The table below lists the density and volume per atom of 9 crystals of two elements, calculated with BLYP+D3 in GPAW 26.7.0. Mean atomic mass in the table comes from the chemical formula, not from the calculations.

```
crystal           density (g/cm³)  volume per atom (Å³)  mean atomic mass (u)
CdSe (wurtzite)               5.5                 28.68                 95.69
TaS2 (P6_3/mmc)               6.9                 19.70                 81.69
TaS2 (CdI2 type)              6.8                 19.89                 81.69
SnS2 (CdI2 type)              4.2                 24.00                 60.94
GaP (wurtzite)                3.9                 21.49                 50.35
ZnO (wurtzite)                5.5                 12.27                 40.69
TiO2 (P4_2/mnm)               4.1                 10.71                 26.62
SiC (P6_3mc)                  3.1                 10.59                 20.05
MgB2 (P6/mmm)                 2.8                  9.23                 15.31
```

Volume per atom ranges from 9.23 Å³ for MgB2 up to 28.68 Å³ for CdSe. Crystals with a larger volume per atom mostly have a higher mean atomic mass as well, though not in every case. One exception: GaP has the larger volume per atom (21.49 Å³ against 19.70 Å³ for TaS2 (P6_3/mmc)), yet its mean atomic mass (50.35 u) is lower than that of TaS2 (P6_3/mmc) (81.69 u).